**Formation energy and volume per atom of crystals of space group P4/mmm**

This data set lists the formation energy and volume per atom of 15 crystals of space group P4/mmm, all calculated with SevenNet-0 in SevenNet.

```
crystal,formation energy (eV/atom),volume per atom (Å³)
HfTa3O8,-2.67,10.63
HfWN2,-0.74,11.06
NiCu,0.03,11.33
Mn6GaInC2,-0.11,11.65
V3Cr5,-0.12,12.03
Ba3Ti2NbO9,-3.03,13.60
Al2CuIrRu2,-0.37,13.66
FePd,-0.07,13.79
Ba2LuCu3O6,-1.94,15.05
Sr2NbPbO6,-2.26,15.20
TaO2F,-2.92,15.54
CaCd2PbO4,-1.29,15.74
Ba2LaNbO6,-2.84,17.02
InCu,0.11,17.69
Sr2CeWS6,-1.24,25.68
```

The highest formation energy in the table belongs to InCu, at 0.11 eV/atom. The lowest belongs to Ba3Ti2NbO9, at -3.03 eV/atom. The volume per atom does not follow the formation energy in any clear way here.